Below you will find 8 crystals of space group Imma that contain tungsten. Their density, mean nearest-neighbour distance and formation energy were computed with r2SCAN in the unnamed code. The mean atomic mass in the table is not a calculated result. It follows directly from the formula.

```
crystal  mean atomic mass (u)  density (g/cm³)  mean nearest-neighbour distance (Å)  formation energy (eV/atom)
NaNbWO6                  44.0            4.729                                1.964                     -2.4707
KNbWO6                   45.8            4.928                                2.029                     -2.5773
LiWSbO6                  45.4            5.095                                1.982                     -1.9505
WSnS4                    71.8            5.203                                2.435                     -0.5150
TiWS4                    60.0            5.325                                2.415                     -1.0304
RbNbWO6                  50.9            5.463                                2.052                     -2.6058
CsNbWO6                  56.2            5.973                                2.063                     -2.6377
ZrTaW                   152.0           13.281                                2.834                      0.3187
```

The density ranges from 4.729 g/cm³ for NaNbWO6 up to 13.281 g/cm³ for ZrTaW. If you compare pairs of crystals, the one with the larger mean nearest-neighbour distance mostly also has the higher density.

Compare WSnS4 with RbNbWO6: WSnS4 has a larger mean nearest-neighbour distance (2.435 Å versus 2.052 Å), and still its density of 5.203 g/cm³ is lower than the 5.463 g/cm³ of RbNbWO6. Replacing one element by the next heavier member of its group raises the density at each step: NaNbWO6 4.729 g/cm³, KNbWO6 4.928 g/cm³, RbNbWO6 5.463 g/cm³, CsNbWO6 5.973 g/cm³.